Calculations with PBEsol in CP2K 2026.2 supplied the band gaps shown here for 6 crystals of space group R-3 that contain oxygen. All crystal structures had been relaxed with PBE before these calculations. Unlike the other columns, the mean atomic mass comes directly from the formula, not from calculation.

```
crystal    band gap (eV)  mean atomic mass (u)
La2HfPbO6           2.51                  76.0
La2MnAlO6           0.00                  45.6
NbRu3O8             0.00                  43.7
MgSnO3              2.45                  38.2
KNbO3               3.95                  36.0
Li8WO6              0.00                  22.4
```

Comparing mean atomic mass with band gap across the entries reveals no clear pattern.